# Summary of calculated density, band gap and volume per atom in crystals of space group R-3 that contain antimony

Here we summarize r2SCAN calculations in VASP 6.6.1 of the density, band gap and volume per atom for 12 crystals of space group R-3 that contain antimony. The mean atomic mass is not a result of the calculations. It follows directly from the formula.

```
crystal      density (g/cm³)  mean atomic mass (u)  band gap (eV)  volume per atom (Å³)
Sb                      6.33                 121.8            0.0                31.938
BiSbO3                  7.88                  75.7            2.5                15.965
Ba2BiSbO6               7.40                  70.1            2.3                15.730
LuSbO3                  7.55                  68.9            3.4                15.171
Ba2LaSbO6               6.50                  63.1            4.8                16.134
BaSbO3                  6.70                  61.4            0.9                15.211
RbSn2Sb3O12             4.86                  48.9            2.4                16.719
ScSbO3                  5.21                  42.9            3.0                13.689
KSbO3                   4.51                  41.8            3.5                15.394
NaSbO3                  4.96                  38.5            3.6                12.906
LiSbO3                  5.22                  35.3            3.8                11.249
Li3SbS3                 2.71                  34.1            2.3                20.919
```

In this table, BiSbO3 has the highest density, at 7.88 g/cm³, and Li3SbS3 the lowest, at 2.71 g/cm³. On the whole, a higher mean atomic mass goes with a higher density, but not in every case. The trend does not hold for Sb and LuSbO3. With 121.8 u against 68.9 u, Sb has the higher mean atomic mass, and still its density, at 6.33 g/cm³, is lower than that of LuSbO3, at 7.55 g/cm³. Why is Sb less dense than LuSbO3 when its atoms are heavier? They take up more room, 31.938 Å³ per atom against 15.171 Å³, and that explains it. Along LiSbO3 5.22 g/cm³, NaSbO3 4.96 g/cm³, KSbO3 4.51 g/cm³, where one element moves down its group and the rest stays the same, the density goes down at every step.

These calculations do not settle whether each crystal can be made. A few of them have so far been described only on paper.